Computed density, density of states near the Fermi level and volume per atom for crystals that contain lithium

Here are 20 crystals that contain lithium. We calculated their density, density of states near the Fermi level and volume per atom with PBEsol, using GPAW. Don't count the mean atomic mass as a result. It comes from the formula alone.

| crystal | structure | density (g/cm³) | DOS within 0.2 eV of the Fermi level (states/eV per atom) | volume per atom (Å³) | mean atomic mass (u) |
|---|---|---|---|---|---|
| Ca4Li2ZnCd | R-3m | 2.719 | 0.97 | 26.87 | 44.00 |
| Ca2LiAl | Heusler | 1.771 | 0.63 | 26.74 | 28.52 |
| Li7Mg | P-6m2 | 0.747 | 0.49 | 20.25 | 9.11 |
| Li2WSnTe6 | R3 | 6.209 | 0.49 | 28.94 | 108.20 |
| CaLiSi | P4/nmm | 1.935 | 0.49 | 21.48 | 25.03 |
| NaLi2Pb | Heusler | 4.821 | 0.42 | 21.02 | 61.02 |
| Li3Zn | I4/mmm | 2.219 | 0.39 | 16.13 | 21.55 |
| Li2MgCd | F-43m | 3.331 | 0.37 | 18.77 | 37.65 |
| Li3Ag | P6_3/mmc | 3.225 | 0.36 | 16.57 | 32.17 |
| LiPt | CsCl type | 13.392 | 0.35 | 12.53 | 101.01 |
| LiAg | I4_1/amd | 6.083 | 0.32 | 15.67 | 57.41 |
| Li2AlAg | Heusler | 4.133 | 0.30 | 14.94 | 37.18 |
| LiCu3 | I4/mmm | 7.070 | 0.30 | 11.60 | 49.39 |
| LiAg | CsCl type | 6.263 | 0.29 | 15.22 | 57.41 |
| Li3Mg2Bi2 | C2/m | 5.083 | 0.29 | 22.75 | 69.63 |
| Li2MgPb | Heusler | 5.327 | 0.24 | 19.12 | 61.35 |
| Li4CdAu2Sn | R3m | 8.119 | 0.24 | 16.69 | 81.60 |
| Li4SiGeP4 | Amm2 | 2.436 | 0.21 | 17.20 | 25.24 |
| Li4BiH4 | I4/m | 4.095 | 0.20 | 10.85 | 26.75 |
| Li4GaH4 | I4/m | 1.937 | 0.10 | 9.67 | 11.28 |

Now compare the density with the mean atomic mass. A higher density mostly comes with a higher mean atomic mass. Here's an exception. The density of LiCu3, 7.070 g/cm³, is higher than the 5.083 g/cm³ of Li3Mg2Bi2. Even so, the mean atomic mass of LiCu3 is lower: 49.39 u, where Li3Mg2Bi2 has 69.63 u. Here is the reason Li3Mg2Bi2 loses to LiCu3 in density. Its atoms spread out more, 22.75 Å³ versus 11.60 Å³ per atom. The atoms are heavier, yes. But the volume term wins. Here's another one. Li3Zn has the higher density, 2.219 g/cm³ against 1.771 g/cm³ for Ca2LiAl. But its mean atomic mass is lower: 21.55 u against 28.52 u. Why is Ca2LiAl less dense than Li3Zn? Its atoms are heavier, after all. The answer is space. Each atom in Ca2LiAl takes 26.74 Å³, against 16.13 Å³ in Li3Zn. Density is mean atomic mass over volume per atom. So the extra room wins. Split the table. The 3 crystals that contain calcium have a mean density of 2.142 g/cm³. The others have 4.970 g/cm³. The density runs from 0.747 g/cm³ for Li7Mg up to 13.392 g/cm³ for LiPt. The density of Li2WSnTe6 is 6.209 g/cm³. For LiAg (CsCl type) it's 6.263 g/cm³. Almost the same. But the mean atomic mass is 108.20 u for one and 57.41 u for the other.